**Computed mean nearest-neighbour distance and energy above the bulk in sheets that contain bismuth**

For 8 sheets that contain bismuth I calculated the mean nearest-neighbour distance and energy above the bulk with PET-OMAD-S+D3(BJ), using UPET 0.3.1. The results are in the table.

| crystal | form | mean nearest-neighbour distance (Å) | energy above the bulk (J/m²) |
|---|---|---|---|
| Bi2S2O | single layer | 2.4739 | 0.9 |
| Bi4SeS5 | 3 layers | 2.7539 | 0.6 |
| BiSbSe3 | single layer | 2.8251 | 0.7 |
| BiAsTe2Se | 3 layers | 2.8801 | 0.8 |
| BiSb3Te4Se2 | 2 layers | 2.9487 | 0.7 |
| BiSb5Te9 | single layer | 2.9886 | 0.8 |
| BiSbTe3 | 2 layers | 3.0191 | 0.8 |
| Bi2Te3 | 2 layers | 3.0558 | 0.7 |

There was no clear trend between the mean nearest-neighbour distance and the energy above the bulk in this set. The mean nearest-neighbour distance ranged from 2.4739 Å for Bi2S2O up to 3.0558 Å for Bi2Te3.